For 10 crystals that contain arsenic I computed the elastic constant C11 and minimum optical phonon frequency with rVV10. The calculations were carried out in the unnamed plane-wave code, and the table summarizes the results. The mean atomic mass follows from the formula and does not depend on the calculations.

| crystal | structure | C11 (GPa) | min. optical phonon at Γ (cm⁻¹) | mean atomic mass (u) |
|---|---|---|---|---|
| B3AsN2 | P6_3/mmc | 404.5 | -413.0 | 22.56 |
| B6AsN5 | R32 | 669.5 | -199.7 | 17.48 |
| Bi5AsTe3Se3 | P3m1 | 78.0 | 17.3 | 144.96 |
| MoAsBr | P-6m2 | 97.8 | 22.4 | 83.59 |
| PbAs2Te2S2 | R-3m | 91.6 | 30.6 | 96.62 |
| PbAs2Te2Se2 | R-3m | 87.3 | 33.4 | 110.03 |
| GaAsP2Se6 | R3 | 49.3 | 33.5 | 68.04 |
| As2Te2Se | R-3m | 93.2 | 38.4 | 96.80 |
| GaAsP2Te6 | R3 | 48.7 | 41.3 | 97.22 |
| AsTeI | P3m1 | 65.1 | 64.0 | 109.81 |

In this set, the elastic constant C11 is highest for B6AsN5 and lowest for GaAsP2Te6, at 669.5 GPa and 48.7 GPa respectively. As a rule, though not without exception, a crystal with a higher minimum optical phonon frequency has a lower elastic constant C11 here. The trend breaks down for As2Te2Se relative to Bi5AsTe3Se3. Its minimum optical phonon frequency is higher, at 38.4 cm⁻¹ against 17.3 cm⁻¹, but its elastic constant C11 is higher, at 93.2 GPa against 78.0 GPa. The 6 crystals that contain tellurium have a mean elastic constant C11 of 77.3 GPa, compared with 305.3 GPa for the remaining ones.

Negative values in the table of phonon frequencies stand for imaginary frequencies. Where they appear, the structure is not stable in the form considered here.